## Crystals of three elements: band gap and effective hole mass

We now look at 13 crystals of three elements. Their band gap and effective hole mass, as given below, come from vdW-DF-cx calculations carried out in SIESTA. Before these calculations, the structures were relaxed with a different method, PBEsol. The mean atomic mass follows from the formula and does not depend on the calculations.

```
crystal             mean atomic mass (u)  band gap (eV)  hole mass (mₑ)
Li4SiO4 (Cmcm)                      13.3            5.4             2.6
Li4ZrO4 (Cmcm)                      20.3            4.5             2.1
SnC2O6 (C2)                         26.5            2.7             2.1
Si2SnO6 (C2)                        30.1            3.4             3.0
SnSiO4 (P2)                         35.1            2.1             4.7
Mg8Se3S5 (P3m1)                     37.0            2.8             0.8
Mg5TeS4 (I-4m2)                     37.7            1.8             0.6
Sc3In2N5 (R-3m)                     43.5            1.2             0.4
ScInN2 (R-3m)                       46.9            1.0             0.4
Cu5Ag3O4 (Cm)                       58.8            0.3             0.7
Ba2SnO4 (Pnma)                      65.3            3.0             1.4
CsMgBr3 (P6_3/mmc)                  79.4            4.4             1.3
Cd8Se3S5 (P3m1)                     81.0            0.8             0.3
```

The largest effective hole mass in the table belongs to SnSiO4 (4.7 mₑ). The smallest effective hole mass belongs to Cd8Se3S5 (0.3 mₑ). Crystals with a larger effective hole mass mostly have a larger band gap as well, although this is a tendency rather than a strict rule. Not every pair follows this. Although SnSiO4 has a larger effective hole mass than CsMgBr3 (4.7 mₑ against 1.3 mₑ), its band gap is smaller (2.1 eV against 4.4 eV). The 3 crystals that contain silicon have a mean effective hole mass of 3.4 mₑ, while the others have a mean of 1.0 mₑ.